Listed below are the volume per atom and density of 13 crystals of space group P-3m1, as calculated using PBE and the VASP code. The mean atomic mass was obtained from the formula and not from the calculations.

<table>
<tr><th>crystal</th><th>volume per atom (Å³)</th><th>density (g/cm³)</th><th>mean atomic mass (u)</th></tr>
<tr><td>Be2Cl3</td><td>17.3</td><td>2.4</td><td>25</td></tr>
<tr><td>AlO6</td><td>11.9</td><td>2.4</td><td>18</td></tr>
<tr><td>B2N</td><td>6.6</td><td>3.0</td><td>12</td></tr>
<tr><td>Sr3Al2O</td><td>26.0</td><td>3.5</td><td>55</td></tr>
<tr><td>Al5TeO4</td><td>13.9</td><td>3.9</td><td>33</td></tr>
<tr><td>As2F3</td><td>16.2</td><td>4.3</td><td>41</td></tr>
<tr><td>Zn2Si3N</td><td>13.2</td><td>4.8</td><td>38</td></tr>
<tr><td>Sc2TiTe3</td><td>24.6</td><td>5.9</td><td>87</td></tr>
<tr><td>Zr2BN3</td><td>10.1</td><td>6.4</td><td>39</td></tr>
<tr><td>Ti2TeO</td><td>15.2</td><td>6.5</td><td>60</td></tr>
<tr><td>ZnSnN2</td><td>12.1</td><td>7.3</td><td>53</td></tr>
<tr><td>Zr2WGe2</td><td>19.8</td><td>8.6</td><td>102</td></tr>
<tr><td>PdPt2Se3</td><td>18.7</td><td>10.9</td><td>122</td></tr>
</table>

The volume per atom is largest for Sr3Al2O (26.0 Å³) and smallest for B2N (6.6 Å³). The mean atomic mass tends to be higher where the volume per atom is larger, although the trend is not strict. One departure from the trend involves Be2Cl3 and ZnSnN2: Be2Cl3 has the larger volume per atom of the two (17.3 Å³ versus 12.1 Å³) but the lower mean atomic mass (25 u versus 53 u). The mean volume per atom is 10.5 Å³ for the 4 crystals that contain nitrogen and 18.2 Å³ for the rest of the set.

Relative to measurement, PBE generally overestimates volumes by a small amount and therefore underestimates densities.